## Mean nearest-neighbour distance, work function and density of states near the Fermi level of films that contain tellurium from calculation

Calculations with PBE in GPAW supply the mean nearest-neighbour distance, work function and density of states near the Fermi level of 12 films that contain tellurium, and the table collects the results.

| crystal | crystal structure | film | mean nearest-neighbour distance (Å) | work function (eV) | DOS within 0.2 eV of the Fermi level (states/eV per atom) |
|---|---|---|---|---|---|
| InTe(001) | rock salt | 6.3 Å | 3.04 | 4.335 | 0.39 |
| CdSnTe2(11-20) | R-3m | 6.7 Å | 2.93 | 4.574 | 0.34 |
| ZrTe(100) | Pnma | 7.4 Å | 2.85 | 4.491 | 0.67 |
| ZrMoTe8(100) | P422 | 6.6 Å | 2.80 | 4.494 | 0.63 |
| AgTe2Se(100) | I4/mmm | 5.8 Å | 2.73 | 4.141 | 0.38 |
| GaCuTe2(11-20) | R-3m | 8.1 Å | 2.67 | 4.766 | 0.45 |
| PtTe2(10-10) | CdI2 type | 7.0 Å | 2.66 | 4.939 | 0.23 |
| Pt2Te3Se(10-10) | – | 14 Å, Se at the surface | 2.64 | 5.314 | 0.44 |
| PdTeSe(010) | P2_1/c | 9.6 Å | 2.60 | 4.779 | 0.59 |
| Zr3Te2S(110) | – | 8 Å, Te at the surface | 2.60 | 3.870 | 0.84 |
| PtTeSe(11-20) | P3m1 | 7.9 Å | 2.54 | 4.928 | 0.68 |
| Nb2TeC(100) | Imm2 | 6.4 Å | 2.18 | 3.850 | 0.54 |

In this table, the density of states near the Fermi level and the work function show no clear relation to each other. If we separate out the 3 crystals that contain platinum, their mean work function is 5.060 eV, while the others average 4.367 eV.